Calculated values of volume per atom and density for crystals of two elements

Calculations with LDA-PZ, performed in ABINIT, yield the volume per atom and density of the 7 crystals of two elements listed below. The mean atomic mass given in the table is not a result of the calculations but follows directly from the chemical formula.

| crystal | structure | volume per atom (Å³) | density (g/cm³) | mean atomic mass (u) |
|---|---|---|---|---|
| RuSi | CsCl type | 12.2 | 8.80 | 64.6 |
| YSe | rock salt | 22.4 | 6.21 | 83.9 |
| WC | WC type | 10.2 | 16.02 | 97.9 |
| TiB2 | P6/mmm | 8.2 | 4.68 | 23.2 |
| ZnCu | CsCl type | 11.8 | 9.06 | 64.5 |
| YAl3 | Cu3Au type | 18.4 | 3.84 | 42.5 |
| FeSi2 | P4/mmm | 11.9 | 5.19 | 37.3 |

Of all crystals listed, WC has the highest density (16.02 g/cm³) and YAl3 the lowest (3.84 g/cm³). Crystals with a higher mean atomic mass tend to have a higher density as well. An exception is YSe compared with ZnCu. Although YSe has the higher mean atomic mass, 83.9 u against 64.5 u, its density of 6.21 g/cm³ is lower than the 9.06 g/cm³ of ZnCu. The atoms of YSe take up more room than those of ZnCu, at 22.4 Å³ against 11.8 Å³ per atom. This is the reason why YSe is less dense despite its heavier atoms.